For 9 films with (010) faces, the surface energy, work function and mean nearest-neighbour distance were calculated with PBEsol using GPAW, and the results are given below.

```
crystal,crystal structure,film,surface energy (J/m²),work function (eV),mean nearest-neighbour distance (Å)
Ti2VSi3(010),Amm2,5.6 Å,2.27,4.581,2.51
WMo(010),Imma,4.4 Å,3.22,4.600,2.56
Hf3TiN2(010),Amm2,11.2 Å,2.58,3.638,2.15
Ta2VC3(010),Immm,4.4 Å,1.87,3.592,2.09
HfTaNbC3(010),Imm2,6.7 Å,1.76,3.383,2.18
Al5Cu3Ir(010),Imm2,6.5 Å,1.22,4.608,2.52
Nb2AsP(010),Pc,9.6 Å,2.19,4.016,2.49
TaNb(010),Cmmm,13.9 Å,2.44,4.712,2.78
TiGe2(010),Immm,5.3 Å,1.61,4.345,2.68
```

The largest mean nearest-neighbour distance was found for TaNb(010), at 2.78 Å. The smallest mean nearest-neighbour distance belonged to Ta2VC3(010), at 2.09 Å. Crystals with a larger mean nearest-neighbour distance mostly had a larger work function as well. TiGe2(010) and Al5Cu3Ir(010) did not follow this tendency. TiGe2(010) had the larger mean nearest-neighbour distance of the two (2.68 Å against 2.52 Å), but its work function of 4.345 eV was smaller than the 4.608 eV of Al5Cu3Ir(010).